Here you will find 18 crystals that contain nickel with their maximum atomic spin moment and degree of spin polarisation near the Fermi level, each value calculated using LDA as implemented in SIESTA. Structures were relaxed with PBEsol first, and the properties were then calculated on those fixed structures with a different method.

```
crystal      structure  max. spin moment of an atom (μB)  degree of spin polarisation (%)
Fe2Ni             Cmme                             2.319                              1.9
NiIr             P-3m1                             0.045                              3.5
ZrTl2NiTe4       I-42m                             0.234                              5.5
MnFe3NiPd           Pm                             2.467                             13.1
Fe2Ni2Ru          R-3m                             2.044                             18.0
AlNi3       Cu3Au type                             0.165                             21.6
NiPd         CsCl type                             0.546                             34.0
CoNi2Pt3        P4/mmm                             1.792                             43.7
Fe2Ni        CdI2 type                             2.389                             50.1
FeNi2             Pmmm                             2.599                             61.6
FeNi          I4_1/amd                             2.530                             63.6
FeCo3Ni3Pd       P-4m2                             2.510                             64.7
NiAg             P-3m1                             0.554                             67.7
CoNi            P4/nmm                             1.575                             71.2
Ni3Au             Imm2                             0.527                             75.3
CoNi3         P6_3/mmc                             1.626                             77.8
Ni7Pd             P2/m                             0.658                             78.5
Co2NiAg         P4/mmm                             1.639                             78.9
```

There is no clear trend linking the maximum atomic spin moment to the degree of spin polarisation near the Fermi level in this set. For the 5 entries that contain cobalt, the degree of spin polarisation near the Fermi level averages 67.3 %. For all other entries the average is 38.0 %.